# Substitution energy and distance to the site's neighbours of point defects in crystals that contain sulfur

The following table covers 11 point defects in crystals that contain sulfur and gives their substitution energy and distance to the site's neighbours as calculated with r2SCAN+SOC in the unnamed plane-wave code.

```
crystal,crystal structure,defect,substitution energy (eV),mean distance to neighbours (Å)
Ag2S3,Fdd2,"Cu-doped, cell of 30 atoms",-0.21,2.23
ZnS,P6_3mc,"Be-doped, cell of 32 atoms",-0.25,2.17
CdCu2GeS4,Pmn2_1,"Ga-doped, cell of 32 atoms",-0.79,2.28
Cu2S,Cmcm,"As-doped, cell of 24 atoms",1.17,2.32
TiS,NiAs type,"Zr-doped, cell of 36 atoms",-0.04,2.55
NaLuS2,R-3m,"K-doped, cell of 28 atoms",0.15,2.99
Cu2HgGeS4,Pmn2_1,"Si-doped, cell of 32 atoms",-0.92,2.15
CdS,zinc blende,"Re-doped, cell of 32 atoms",4.35,2.29
PaSO,half-Heusler,"N-doped, cell of 24 atoms",-3.19,2.25
Cu2ZnSnS4,I-4,"Ga-doped, cell of 40 atoms",1.25,2.31
NbS,NiAs type,"Cl-doped, cell of 36 atoms",1.70,2.73
```

At 2.99 Å, the distance to the site's neighbours of K-doped NaLuS2 is the largest in the set. Si-doped Cu2HgGeS4 has the smallest, 2.15 Å. A higher substitution energy usually goes with a larger distance to the site's neighbours in this set. Compare Re-doped CdS and K-doped NaLuS2. The substitution energy of Re-doped CdS is higher, 4.35 eV against 0.15 eV, yet its distance to the site's neighbours of 2.29 Å is smaller than the 2.99 Å of K-doped NaLuS2.

We treat the defects as neutral and take their energies for atoms exchanged with the pure elements.